# Overview of electron affinity and band gap in films that contain aluminium

The electron affinity and band gap shown here for 7 films that contain aluminium come from PBEsol+D3(BJ) calculations run in SIESTA. Relaxation of the structures had been done with PBEsol in advance.

\begin{tabular}{lrrrr}
\hline
crystal & crystal structure & film & electron affinity (eV) & band gap (eV) \\
\hline
Na3AlGeSe(010) & Ima2 & 20.6 Å & 1.64 & 0.5 \\
NaAlO2(11-20) & R-3m & 8.6 Å & 1.74 & 3.2 \\
AlN(10-10) & wurtzite & 10.8 Å & 2.97 & 2.7 \\
Al3GaInAs5(100) & Imm2 & 8.1 Å & 4.10 & 0.9 \\
Al3SbAs2(100) & Imm2 & 8.3 Å & 4.11 & 1.0 \\
Al2GaIn2As5(11-20) & R3m & 4.1 Å & 3.54 & 1.7 \\
Al2O3(100) & C2/m & 17.3 Å & 2.73 & 4.2 \\
\hline
\end{tabular}

- The largest band gap in the table belongs to Al2O3(100) (4.2 eV), the smallest to Na3AlGeSe(010) (0.5 eV).
- Across the table, knowing the electron affinity of a crystal says little about its band gap.
- The 3 crystals that contain arsenic have a mean band gap of 1.2 eV, the others one of 2.7 eV.